**Density and mean nearest-neighbour distance, computed for crystals of four elements**

SevenNet calculations with SevenNet-l3i5 supplied the density and mean nearest-neighbour distance of the 9 crystals of four elements tabulated below. The column of mean atomic masses is taken from the formulas and not from the calculations.

```
crystal,density (g/cm³),mean nearest-neighbour distance (Å),mean atomic mass (u)
Zr2TaWC4 (C2/m),10.4,2.2521,74.4
AlInFe2Co4 (R-3m),8.1,2.4535,61.2
Ta2AgHO6 (R3),7.3,1.8460,56.7
YbTiWO6 (P4mm),7.1,1.9592,55.6
BaSr3Zr4O12 (Pm),5.4,2.2166,47.9
Sr2ScRuO6 (R-3),5.3,2.1090,41.7
LiGa2CuSe4 (I-4),4.7,2.4580,65.7
Ca2ZrFeO6 (Fm-3m),4.2,2.1224,32.3
LiMnPO4 (P-42c),2.8,1.7037,22.4
```

Crystals with a larger mean nearest-neighbour distance tend to have a higher mean atomic mass as well. Against the trend, Ca2ZrFeO6 combines a larger mean nearest-neighbour distance than Ta2AgHO6 (2.1224 Å versus 1.8460 Å) with a lower mean atomic mass (32.3 u versus 56.7 u). LiGa2CuSe4 shows the largest mean nearest-neighbour distance in the table (2.4580 Å), while LiMnPO4 shows the smallest (1.7037 Å).